For 14 point defects in crystals that contain oxygen, the table lists distance to the site's neighbours and change in volume per atom. These are calculated values, obtained with r2SCAN in the unnamed plane-wave code.

| crystal | crystal structure | defect | mean distance to neighbours (Å) | change in volume (%) |
|---|---|---|---|---|
| MgSiO3 | Cmcm | 16.7% Bi | 2.3734 | 27.4 |
| ScNbO4 | P2/c | La-doped, cell of 24 atoms | 2.3883 | 4.4 |
| ZnGaNO | Pca2_1 | P-doped, cell of 32 atoms | 2.2309 | 3.9 |
| ReO3 | P6_322 | 25% Nb, +1.5% biaxial strain in the (0001) plane | 1.9775 | 1.8 |
| BaNiO2 | Cmcm | Al-doped, cell of 32 atoms | 1.8472 | 0.3 |
| CaAl2O4 | P2_1/m | Hg-doped, cell of 56 atoms | 2.1491 | 3.2 |
| CaWO4 | I4_1/a | 12.5% Ba | 2.6446 | 3.6 |
| CsO2 | I4/mmm | S-doped, −2% biaxial strain in the (001) plane, cell of 24 atoms | 1.5427 | 2.5 |
| Sr2Hf3O8 | C2/m | Se-doped, cell of 26 atoms | 2.6294 | 3.8 |
| WO3 | P6/mmm | 11.1% Ti | 1.9282 | 0.5 |
| Al2O3 | R-3c | Er-doped, cell of 40 atoms | 2.1752 | 3.8 |
| ZrHf3O8 | P2/m | Cl-doped, cell of 24 atoms | 2.5139 | 4.8 |
| HfWO5 | Pm | N-doped, cell of 28 atoms | 1.7699 | 0.9 |
| MgZnO2 | P4/mmm | La-doped, cell of 32 atoms | 2.3449 | 8.3 |

The table suggests that the change in volume per atom tends to be larger in crystals whose distance to the site's neighbours is larger, at least as a rule. CaWO4 with 12.5% Ba goes against this: its distance to the site's neighbours is larger than that of La-doped MgZnO2 (2.6446 Å against 2.3449 Å), yet its change in volume per atom is smaller (3.6 % against 8.3 %). Of all the crystals here, CaWO4 with 12.5% Ba has the largest distance to the site's neighbours (2.6446 Å) and S-doped CsO2 the smallest (1.5427 Å).